**Density and lattice parameter c in a set of crystals of the NiAs type**

The table below gives the density and lattice parameter c of 14 crystals of the NiAs type. I calculated all values with PET-MAD-S 1.6 in UPET.

<table>
<tr><th>crystal</th><th>density (g/cm³)</th><th>c (Å)</th></tr>
<tr><td>NaBr</td><td>3.157</td><td>7.47</td></tr>
<tr><td>GaP</td><td>4.918</td><td>6.05</td></tr>
<tr><td>PtSn</td><td>12.859</td><td>5.48</td></tr>
<tr><td>LiAg</td><td>5.943</td><td>8.93</td></tr>
<tr><td>PdSn</td><td>9.246</td><td>5.60</td></tr>
<tr><td>HfP</td><td>9.598</td><td>6.67</td></tr>
<tr><td>HgTe</td><td>9.431</td><td>7.40</td></tr>
<tr><td>CdS</td><td>5.853</td><td>6.48</td></tr>
<tr><td>BP</td><td>3.382</td><td>5.07</td></tr>
<tr><td>TiGe</td><td>5.604</td><td>6.67</td></tr>
<tr><td>InSb</td><td>6.874</td><td>7.22</td></tr>
<tr><td>MoP</td><td>7.364</td><td>6.46</td></tr>
<tr><td>NiSn</td><td>8.685</td><td>5.06</td></tr>
<tr><td>NbP</td><td>6.453</td><td>6.69</td></tr>
</table>

The density is highest for PtSn and lowest for NaBr, with values of 12.859 g/cm³ and 3.157 g/cm³. Sorting the crystals by lattice parameter c does not bring their densities into any recognizable pattern.

Each step down the group in NiSn 8.685 g/cm³, PdSn 9.246 g/cm³, PtSn 12.859 g/cm³ brings an increase in density. Although the lattice parameter c is almost equal for BP (5.07 Å) and NiSn (5.06 Å), the density is 3.382 g/cm³ for BP and 8.685 g/cm³ for NiSn. The mean density is 10.263 g/cm³ for the 3 crystals that contain tin and 6.234 g/cm³ for the others.